# Calculated surface energy and ionisation energy for films with (110) faces that contain antimony

The table lists the surface energy and ionisation energy of 8 films with (110) faces that contain antimony, calculated with PBE in VASP 6.6.1.

| crystal | crystal structure | film | surface energy (J/m²) | ionisation energy (eV) |
|---|---|---|---|---|
| BaSrPt2Sb6(110) | Amm2 | 5.3 Å | 0.211 | 3.6 |
| Sb4Te3Se3(110) | C2/m | 3.5 Å | 0.333 | 5.0 |
| InSb(110) | zinc blende | 11.7 Å | 0.359 | 4.5 |
| GaSb(110) | zinc blende | 4.4 Å | 0.363 | 4.8 |
| Ga2BiSb(110) | I-42d | 8.9 Å | 0.370 | 4.3 |
| BSb(110) | zinc blende | 3.7 Å | 0.913 | 4.8 |
| ZrCoSb(110) | half-Heusler | 10.8 Å | 1.700 | 4.0 |
| TiCoSb(110) | half-Heusler | 12.5 Å | 1.732 | 4.3 |

The highest surface energy belongs to TiCoSb(110), at 1.732 J/m², while BaSrPt2Sb6(110) has the lowest, at 0.211 J/m². Comparing the ionisation energy with the surface energy across the table reveals no clear pattern.